Results for crystals of space group P3m1 that contain nitrogen: effective hole mass, effective electron mass, mean nearest-neighbour distance and band gap

The effective hole mass, effective electron mass, mean nearest-neighbour distance and band gap of 10 crystals of space group P3m1 that contain nitrogen were computed in VASP 6.6.1 at the LAK level and are listed here.

| crystal | hole mass (mₑ) | electron mass (mₑ) | mean nearest-neighbour distance (Å) | band gap (eV) |
|---|---|---|---|---|
| ScBN2 | 1.46 | 0.27 | 1.70 | 2.64 |
| Al2BN3 | 0.79 | 0.37 | 1.72 | 5.25 |
| GaAlN2 | 0.74 | 0.25 | 1.92 | 3.65 |
| Al2In3BN6 | 0.49 | 0.18 | 1.90 | 1.17 |
| GaBPN | 0.39 | 0.24 | 1.79 | 1.03 |
| InB2PN2 | 0.33 | 0.23 | 1.68 | 0.76 |
| AlBAsN | 0.31 | 0.26 | 1.81 | 1.02 |
| In2BN3 | 0.29 | 0.11 | 1.88 | 0.61 |
| In3BN4 | 0.20 | 0.08 | 1.95 | 0.51 |
| GaIn3N4 | 0.18 | 0.06 | 2.10 | 0.47 |

GaIn3N4 has the largest mean nearest-neighbour distance, 2.10 Å, while InB2PN2 has the smallest, 1.68 Å. As the effective electron mass increases, the mean nearest-neighbour distance mostly decreases.

Compare AlBAsN with InB2PN2: the effective electron mass is 0.26 mₑ against 0.23 mₑ, while the mean nearest-neighbour distance is 1.81 Å against 1.68 Å, so AlBAsN has the larger mean nearest-neighbour distance despite the larger effective electron mass. GaAlN2 and In2BN3 form a further exception. The effective electron mass of GaAlN2, 0.25 mₑ, is larger than the 0.11 mₑ of In2BN3, but its mean nearest-neighbour distance, 1.92 Å, is larger than the 1.88 Å of In2BN3. Calculations of this kind do not show whether all of these crystals can be made. Some exist only on paper.